Films with (110) faces compared by ionisation energy and minimum direct gap

For this exercise we calculated the ionisation energy and minimum direct gap of 9 films with (110) faces with r2SCAN, using GPAW, and collected the results in the table. The structures used here were not relaxed with the same method: they had been relaxed with LDA beforehand.

```
crystal        crystal structure                    film  ionisation energy (eV)  minimum direct gap (eV)
SiO2(110)                 rutile                  14.7 Å                     8.2                     4.77
Ta2O5(110)                  Cmmm                  11.0 Å                     6.8                     3.32
GaN(110)                       –  8 Å, Ga at the surface                     6.0                     2.23
ZnSe(110)            zinc blende                  11.8 Å                     5.9                     2.44
MgO(110)                       –  8 Å, Mg at the surface                     5.7                     3.78
Mg3Cd2O5(110)                  –  8 Å, Cd at the surface                     5.4                     1.37
GaCuSe2(110)               I-42d                   7.8 Å                     5.2                     1.51
GaAs(110)                   Pa-3                  12.2 Å                     4.8                     0.48
Ga3In2N5(110)                  –  8 Å, In at the surface                     4.7                     0.28
```

Compare the ionisation energy with the minimum direct gap: where one is higher, the other is usually larger too. Compare GaN(110) with MgO(110). Although GaN(110) has the higher ionisation energy of the two (6.0 eV against 5.7 eV), its minimum direct gap of 2.23 eV is smaller than the 3.78 eV of MgO(110). The minimum direct gap ranges from 0.28 eV for Ga3In2N5(110) to 4.77 eV for SiO2(110).